Crystals that contain tantalum: mean nearest-neighbour distance and density

This table covers 11 crystals that contain tantalum. It shows mean nearest-neighbour distance and density. These were computed with PET-OMat-S, using UPET. Note on the mass column: it is taken from the formula, not from the calculations.

```
crystal              mean nearest-neighbour distance (Å)  mean atomic mass (u)  density (g/cm³)
EuTa2O6 (P4/mmm)                                    2.06                    68             8.03
Ta2C (Pbcn)                                         2.17                   125            14.83
ScTaPb2O6 (Fm-3m)                                   2.19                    74             8.86
Ta2Nb2C3 (R3m)                                      2.20                    83            11.02
TaVS8 (P422)                                        2.24                    49             4.52
Ta2SeSN2 (P4mm)                                     2.33                    83            10.23
TiTa2Si2 (P4/mbm)                                   2.52                    93             9.92
Zr3Ta3Ga4 (Amm2)                                    2.65                   110             9.95
TiTaAl2Ru4 (P4/mmm)                                 2.65                    86             9.87
Ta6AlPt (Pm-3)                                      2.67                   163            15.52
HfTa (P-3m1)                                        3.02                   180            14.70
```

The largest mean nearest-neighbour distance in the table belongs to HfTa. The smallest belongs to EuTa2O6. Mean nearest-neighbour distance and mean atomic mass tend to go together. Where the mean nearest-neighbour distance is larger, the mean atomic mass is usually higher too.

Compare Ta2SeSN2 with Ta2C. Ta2SeSN2 has the larger mean nearest-neighbour distance: 2.33 Å against 2.17 Å. Its mean atomic mass is lower, though: 83 u against 125 u. Compare TiTaAl2Ru4 and Ta6AlPt. The mean nearest-neighbour distance is almost equal (2.65 Å, 2.67 Å). The mean atomic mass is not (86 u, 163 u).